Calculated lattice parameter a and elastic constant C11 for crystals of space group I4/mmm that contain nitrogen

We calculated lattice parameter a and elastic constant C11 for 8 crystals of space group I4/mmm that contain nitrogen. The runs used PBEsol in VASP. Results are in the table.

<table>
<tr><th>crystal</th><th>a (Å)</th><th>C11 (GPa)</th></tr>
<tr><td>Y2AlN3</td><td>3.35</td><td>326.8</td></tr>
<tr><td>YSc2GaN4</td><td>4.60</td><td>333.2</td></tr>
<tr><td>Sc2AlInN4</td><td>4.44</td><td>364.9</td></tr>
<tr><td>Lu2InN3</td><td>3.32</td><td>367.4</td></tr>
<tr><td>Ga2InN3</td><td>3.12</td><td>394.1</td></tr>
<tr><td>Sc2AlN3</td><td>3.10</td><td>445.5</td></tr>
<tr><td>HfTi2N3</td><td>3.06</td><td>545.8</td></tr>
<tr><td>Al2GaN3</td><td>2.90</td><td>569.7</td></tr>
</table>

Sorting by elastic constant C11 roughly reverses the order by lattice parameter a. A higher elastic constant C11 mostly means a smaller lattice parameter a. YSc2GaN4 and Y2AlN3 go against this. YSc2GaN4 has the higher elastic constant C11 (333.2 GPa against 326.8 GPa), yet its lattice parameter a is larger: 4.60 Å against 3.35 Å. A similar elastic constant C11 does not mean a similar lattice parameter a. Sc2AlInN4 and Lu2InN3 show 364.9 GPa and 367.4 GPa, but 4.44 Å and 3.32 Å. The elastic constant C11 ranges from 326.8 GPa for Y2AlN3 to 569.7 GPa for Al2GaN3.